Calculated values of mean nearest-neighbour distance, surface energy, minimum direct gap and ionisation energy follow for 9 films with (100) faces. Method: PBE+D3. Program: SIESTA.

| crystal | crystal structure | film | mean nearest-neighbour distance (Å) | surface energy (J/m²) | minimum direct gap (eV) | ionisation energy (eV) |
|---|---|---|---|---|---|---|
| SiGeO4(100) | Cmmm | 12.3 Å | 1.7925 | 1.48 | 2.198 | 7.9 |
| CdSO4(100) | Pmn2_1 | 6.6 Å | 1.6345 | 0.62 | 3.071 | 7.4 |
| NaZnP(100) | P4/nmm | 12.0 Å | 2.5847 | 0.92 | 0.863 | 3.5 |
| ZnSnO3(100) | C2/m | 6.3 Å | 1.9841 | 0.94 | 0.510 | 6.2 |
| AgP2(100) | P2_1/c | 11.3 Å | 2.2955 | 0.65 | 1.061 | 3.8 |
| AlGa4As4P(100) | I-4m2 | 8.0 Å | 2.4462 | 0.84 | 1.317 | 5.0 |
| MgPbO2(100) | P4/nmm | 9.6 Å | 2.1279 | 0.93 | 1.369 | 4.8 |
| CaHgF4(100) | Cmmm | 10.9 Å | 2.2645 | 0.57 | 2.152 | 7.6 |
| LaSbO4(100) | Pbcn | 8.1 Å | 2.0684 | 1.35 | 2.138 | 6.4 |

A higher ionisation energy tends to go with a smaller mean nearest-neighbour distance, though not in every case. One exception: CaHgF4(100) has a higher ionisation energy than ZnSnO3(100), 7.6 eV against 6.2 eV, but a larger mean nearest-neighbour distance, 2.2645 Å against 1.9841 Å. The mean nearest-neighbour distance ranges from 1.6345 Å for CdSO4(100) to 2.5847 Å for NaZnP(100).